The work function and mean nearest-neighbour distance shown here for 16 films with (010) faces were not measured but calculated, with PBEsol as implemented in the unnamed code.

```
crystal,crystal structure,film,work function (eV),mean nearest-neighbour distance (Å)
NiCu2Pt(010),C2/m,6.6 Å,4.8,2.4640
LaAs2(010),P2_1/c,10.2 Å,3.4,2.6439
Ta2WCN2(010),Amm2,13.2 Å,4.3,2.1605
LiGaCo2O4(010),C2/m,5.7 Å,4.4,1.8837
SiGe3SnPb2C(010),Amm2,16.6 Å,4.3,2.3525
TiNbB2(010),Amm2,9.8 Å,3.9,2.0513
Cu2GeS3(010),Imm2,16.5 Å,4.8,2.2163
TiNi2Pt2Mo(010),Cm,6.8 Å,4.5,2.5197
LiCo2CuSi4(010),–,"11 Å, Li at the surface",2.5,2.3091
PdSe2(010),Pa-3,12.7 Å,4.9,2.4586
GaNiPdAs(010),Pmn2_1,16.9 Å,4.9,2.3952
TiW(010),Cmmm,4.5 Å,4.7,2.6007
NiPtSiGe(010),P2_1/m,3.5 Å,4.5,2.2702
FeNiB2(010),Amm2,5.7 Å,4.8,1.9042
ZrTi3N4(010),C2/m,4.6 Å,3.1,2.0422
Li2Ga(010),Cmcm,14.0 Å,3.7,2.6699
```

The values in the table gave no indication that the work function depended on the mean nearest-neighbour distance in a systematic way.